Crystals of four elements: band gap, density of states near the Fermi level and formation energy

For 8 crystals of four elements, the table gives the band gap, density of states near the Fermi level and formation energy that VASP yields at the r2SCAN level.

```json
[
  {"crystal": "ZrHf3PC3 (Pmmm)", "band gap (eV)": 0.0, "DOS within 0.2 eV of the Fermi level (states/eV per atom)": 0.2, "formation energy (eV/atom)": -1.10},
  {"crystal": "Zr2Mo2C3N (R-3m)", "band gap (eV)": 0.0, "DOS within 0.2 eV of the Fermi level (states/eV per atom)": 0.4, "formation energy (eV/atom)": -0.57},
  {"crystal": "AlGa3SbN3 (Pmm2)", "band gap (eV)": 0.0, "DOS within 0.2 eV of the Fermi level (states/eV per atom)": 0.2, "formation energy (eV/atom)": -0.53},
  {"crystal": "Ti2PdIrSi4 (Pm)", "band gap (eV)": 0.0, "DOS within 0.2 eV of the Fermi level (states/eV per atom)": 0.5, "formation energy (eV/atom)": -0.52},
  {"crystal": "Ca3Zr3In2C2 (P-4m2)", "band gap (eV)": 0.0, "DOS within 0.2 eV of the Fermi level (states/eV per atom)": 0.3, "formation energy (eV/atom)": -0.40},
  {"crystal": "ZrMo3C2N2 (P-3m1)", "band gap (eV)": 0.0, "DOS within 0.2 eV of the Fermi level (states/eV per atom)": 0.4, "formation energy (eV/atom)": -0.30},
  {"crystal": "Ti3W2MoSi3 (I4mm)", "band gap (eV)": 0.0, "DOS within 0.2 eV of the Fermi level (states/eV per atom)": 0.8, "formation energy (eV/atom)": -0.22},
  {"crystal": "TiAl5CoW (P4/mmm)", "band gap (eV)": 0.0, "DOS within 0.2 eV of the Fermi level (states/eV per atom)": 0.6, "formation energy (eV/atom)": -0.19}
]
```

TiAl5CoW shows the highest formation energy in the table (−0.19 eV/atom), while ZrHf3PC3 shows the lowest (−1.10 eV/atom). A higher formation energy tends to go with a higher density of states near the Fermi level in this set. One exception involves Ca3Zr3In2C2 and Zr2Mo2C3N. The formation energy of Ca3Zr3In2C2 is higher (−0.40 eV/atom against −0.57 eV/atom), but its density of states near the Fermi level is lower (0.3 states/eV per atom against 0.4 states/eV per atom). Splitting the table, we find a mean formation energy of −0.31 eV/atom for the 3 crystals that contain titanium and of −0.58 eV/atom for all others.

Calculations of this kind do not show whether all of these crystals can be made, and some of them exist only on paper.